We calculate the outward shift of the neighbours, gap between filled and empty levels and maximum shift of a host atom of 17 point defects in crystals that contain oxygen with r2SCAN in the unnamed plane-wave code, and the table below gives the results.

| crystal | crystal structure | defect | mean outward shift of neighbours (Å) | gap between filled and empty levels (eV) | max. shift of a host atom (Å) |
|---|---|---|---|---|---|
| CrFeO3 | R-3 | Fe-on-Cr antisite, cell of 40 atoms | 0.0 | 0.88 | 0.028 |
| ZnBe5O6 | Cm | O vacancy (site 1 of 6), cell of 35 atoms | 0.0 | 3.30 | 0.039 |
| BaSrTi2O6 | R3m | Sr vacancy, cell of 39 atoms | 0.1 | 0.00 | 0.106 |
| HfTi2VO8 | Pm | Hf-on-Ti antisite (site 2 of 2), cell of 24 atoms | 0.1 | 0.62 | 0.107 |
| NbAlO4 | Pbcn | O vacancy (next to 1 Al and 2 Nb), cell of 47 atoms | 0.1 | 0.14 | 0.118 |
| TiZnO3 | R-3 | Zn vacancy, cell of 39 atoms | 0.1 | 0.00 | 0.166 |
| ZnCO3 | R-3c | Zn vacancy, cell of 39 atoms | 0.1 | 0.00 | 0.174 |
| ZnCd3O4 | P-43m | Cd vacancy, cell of 31 atoms | 0.2 | 0.00 | 0.181 |
| Mg6NiO8 | Fm-3m | O vacancy (5-fold site), cell of 59 atoms | 0.1 | 0.31 | 0.231 |
| KLaHf2O6 | I-42m | O vacancy (4-fold site), cell of 39 atoms | 0.0 | 1.35 | 0.238 |
| Ba3Nb2ZnO9 | P-3m1 | Nb vacancy, cell of 29 atoms | 0.2 | 0.00 | 0.332 |
| Zn2BiSbO6 | R-3 | Zn vacancy, cell of 39 atoms | 0.2 | 0.00 | 0.343 |
| HfVO4 | P2_1 | O vacancy (site 1 of 4), cell of 23 atoms | 0.1 | 0.38 | 0.378 |
| SiO2 | P6_322 | O vacancy (site 1 of 2), cell of 35 atoms | -0.3 | 5.84 | 0.626 |
| MoPbO4 | I4_1/a | Pb vacancy, cell of 23 atoms | 0.2 | 0.79 | 0.672 |
| Si6GeSnO16 | C2 | O vacancy (site 2 of 8), cell of 23 atoms | -0.3 | 4.22 | 0.981 |
| ScInO3 | P6_3/mmc | In vacancy, cell of 29 atoms | 1.3 | 0.00 | 1.287 |

In most cases, a larger outward shift of the neighbours goes with a smaller gap between filled and empty levels. The Pb vacancy in MoPbO4 and the Sr vacancy in BaSrTi2O6 go against this tendency. The outward shift of the neighbours of the Pb vacancy in MoPbO4 is larger (0.2 Å against 0.1 Å), yet its gap between filled and empty levels is larger (0.79 eV against 0.00 eV).